For 10 crystals that contain zirconium, the density and volume per atom were calculated with PBE+D3(BJ), using GPAW 26.7.0, and are collected in the table.

| crystal | density (g/cm³) | volume per atom (Å³) |
|---|---|---|
| ZrHf2SnTe8 (P2/m) | 7.4 | 29.6 |
| Zr2Hf3Te4Se6 (P3m1) | 7.3 | 25.9 |
| ZrPtSe2S2 (Pm) | 6.7 | 20.9 |
| Zr2HfSe6 (P-31m) | 6.4 | 24.2 |
| ZrHf2SeS5 (P3m1) | 5.7 | 22.1 |
| ZrHf3S8 (P2/m) | 5.6 | 21.7 |
| ZrTi2Se5S (P3m1) | 5.3 | 21.3 |
| ZrHfS6 (Pm) | 4.8 | 20.0 |
| ZrTi2Se2S4 (P3m1) | 4.4 | 20.0 |
| Zr3SnS8 (P-3m1) | 4.1 | 22.0 |

ZrHf2SnTe8 shows the highest density of the table and Zr3SnS8 the lowest. Crystals with a larger volume per atom mostly have a higher density as well.

An exception is seen for Zr3SnS8 and ZrPtSe2S2: Zr3SnS8 has the larger volume per atom of the two (22.0 Å³ against 20.9 Å³), yet its density is lower (4.1 g/cm³ against 6.7 g/cm³). Densities are calculated by dividing the mean atomic mass, in u, by the volume per atom, in Å³, and multiplying by 1.6605 for g/cm³. The 7 crystals that contain sulfur have a mean density of 5.2 g/cm³, against 7.0 g/cm³ for the remaining crystals. Calculations of this kind leave open whether all of these crystals can be made, and some of them exist only on paper.